Below are 19 crystals of space group I4/mmm. Their mean nearest-neighbour distance, density and formation energy come from PBE+D3(BJ) calculations carried out in GPAW.

| crystal | mean nearest-neighbour distance (Å) | density (g/cm³) | formation energy (eV/atom) |
|---|---|---|---|
| Sn2CS2 | 2.37 | 5.86 | 0.37 |
| Al2Pb | 2.93 | 6.73 | 0.24 |
| KZn2Al2 | 2.77 | 3.48 | 0.15 |
| Al2Sn | 2.88 | 4.83 | 0.13 |
| PtAs2 | 2.71 | 10.97 | 0.02 |
| Au5HI4 | 2.31 | 8.01 | 0.01 |
| MoAs2 | 2.74 | 8.68 | -0.06 |
| PtSb2 | 2.88 | 11.18 | -0.13 |
| PtBi2 | 2.97 | 14.04 | -0.13 |
| MoN | 2.07 | 8.02 | -0.20 |
| CrN | 1.92 | 5.91 | -0.21 |
| PdBi2 | 2.97 | 12.10 | -0.24 |
| CaHg2As2 | 2.74 | 7.88 | -0.29 |
| LiCu2P2 | 2.36 | 4.69 | -0.34 |
| TaAs2 | 2.76 | 11.24 | -0.34 |
| NbAs2 | 2.75 | 8.29 | -0.48 |
| Ca2ZnN2 | 2.06 | 3.66 | -0.78 |
| Cs2InAgBr2Cl4 | 2.84 | 4.29 | -1.48 |
| Cs2RbI3 | 3.75 | 3.70 | -1.79 |

Knowing the density of a crystal in this table says little about its mean nearest-neighbour distance.